The following table gives the minimum optical phonon frequency, elastic constant C11, Young's modulus and bulk modulus of 9 crystals of space group R-3 that contain molybdenum. The values are results of MACE-MPA-0 calculations carried out in MACE.

```
crystal    min. optical phonon at Γ (cm⁻¹)  C11 (GPa)  Young's modulus (GPa)  bulk modulus (GPa)
V6Mo                                 157.6        239                  105.9              192.97
Li2ReMoO6                            156.0        225                  164.5              129.09
W6Mo                                 134.2        548                  388.2              358.29
CrMo2N3                               99.0        624                  500.9              404.03
Y6MoO12                               98.1        209                  157.8              135.95
Cu2ReMoO6                             88.7        240                  128.0              166.29
Al10CoMo                              76.0        179                  131.5              119.35
Ag2ReMoO6                             62.5        239                  157.6              150.26
Na2ReMoO6                             48.3        203                  114.8              117.01
```

Of the crystals in the table, CrMo2N3 has the highest elastic constant C11, at 624 GPa, and Al10CoMo the lowest, at 179 GPa. The bulk modulus and the elastic constant C11 broadly go together: crystals whose bulk modulus is higher mostly have a higher elastic constant C11.

An exception is V6Mo: its bulk modulus is higher than that of Cu2ReMoO6 (192.97 GPa against 166.29 GPa), yet its elastic constant C11 is lower (239 GPa against 240 GPa). The 5 crystals that contain oxygen have a mean elastic constant C11 of 223 GPa, the remainder one of 398 GPa.